Each row of the table is one of 10 single layers. The columns give the electron affinity, minimum direct gap and ionisation energy from HSE06 calculations. VASP 6.6.1 was used for all of them. Structure relaxation was done separately, with PBE.

```
crystal,electron affinity (eV),minimum direct gap (eV),ionisation energy (eV)
Zr3HfS8,5.029,2.010,7.04
ZrHf2SeS5,4.898,1.894,6.68
Hf2SeS3,4.882,1.774,6.58
Bi4Te3Se3,4.731,1.755,6.06
BiSb3Te6,4.369,1.284,5.44
ZnHgI4,4.018,2.952,6.96
SnI2,3.785,3.107,6.51
CdSnI4,3.590,2.933,6.32
WMoTe2S2,3.541,1.881,5.33
ZnSn2O3,2.541,3.108,5.51
```

Of all crystals in the table, Zr3HfS8 has the highest ionisation energy, at 7.04 eV. The lowest ionisation energy belongs to WMoTe2S2, at 5.33 eV. The ionisation energy and the electron affinity tend to go together. A higher ionisation energy mostly comes with a larger electron affinity. An exception appears with CdSnI4 and BiSb3Te6. Of the two, CdSnI4 has the higher ionisation energy: 6.32 eV versus 5.44 eV. Its electron affinity, however, is smaller: 3.590 eV versus 4.369 eV. Consider the 3 crystals that contain tellurium. Their ionisation energy averages 5.61 eV. For all other crystals, the average is 6.51 eV.